Mean nearest-neighbour distance, formation energy and density for crystals that contain tantalum

We calculated the mean nearest-neighbour distance, formation energy and density of 10 crystals that contain tantalum with PBEsol, using GPAW 26.7.0. The values are collected below.

```
crystal,structure,mean nearest-neighbour distance (Å),formation energy (eV/atom),density (g/cm³)
Ta2NbPO2,Pm,2.187,-1.27,10.798
Ti2TaAlC2,P6_3/mmc,2.235,-0.81,7.106
ZrTaAlC,P-3m1,2.381,-0.63,8.346
Ta2NbMoP4,P3m1,2.493,-0.97,9.222
TaAg3Se4,P-43m,2.517,-0.37,5.980
Ta2SnPbS4,P-3m1,2.556,-0.95,8.148
CaTaFe4,F-43m,2.578,0.12,8.927
TaNbAs4,P2/m,2.596,-0.56,8.966
Ta2V,I4/mmm,2.719,0.03,14.109
Ta3NbW4,Pmmm,2.760,-0.07,17.222
```

The formation energy and the mean nearest-neighbour distance tend to rise together: where the formation energy is higher, the mean nearest-neighbour distance is usually larger. Ti2TaAlC2 and Ta2NbMoP4 break the pattern. Ti2TaAlC2 has the higher formation energy, -0.81 eV/atom to -0.97 eV/atom, but its mean nearest-neighbour distance is smaller, 2.235 Å to 2.493 Å. The largest mean nearest-neighbour distance in the table belongs to Ta3NbW4 (2.760 Å), the smallest to Ta2NbPO2 (2.187 Å).